# Crystals that contain molybdenum: band gaps

Calculated values of band gaps are tabulated for 8 crystals that contain molybdenum. The method is mBJ and the program VASP. Structural relaxation had been carried out beforehand with LDA. Unlike the other columns, the mean atomic mass comes directly from the formula.

| crystal | structure | mean atomic mass (u) | band gap (eV) |
|---|---|---|---|
| WMo2Sn6 | C222 | 120.9 | 0.301 |
| HfTiMoO6 | P3m1 | 46.5 | 1.609 |
| Sr2ZnMoO6 | Fm-3m | 43.3 | 2.662 |
| W2MoSn6 | C222 | 130.7 | 0.253 |
| Sr3Mo2O9 | R-3c | 42.8 | 3.507 |
| MoSn2 | P6_222 | 111.1 | 0.374 |
| Li2HfMoO6 | R-3 | 38.4 | 2.987 |
| Li2ZrMoO6 | R-3 | 29.7 | 2.840 |

Where the band gap is larger, the mean atomic mass is mostly lower. Compare Sr3Mo2O9 with Li2ZrMoO6: the band gap is 3.507 eV and 2.840 eV respectively, so Sr3Mo2O9 has the larger band gap, yet its mean atomic mass is higher (42.8 u against 29.7 u). The extremes of band gap are Sr3Mo2O9 with 3.507 eV and W2MoSn6 with 0.253 eV. The mean band gap is 2.721 eV over the 5 crystals that contain oxygen and 0.309 eV over the remainder.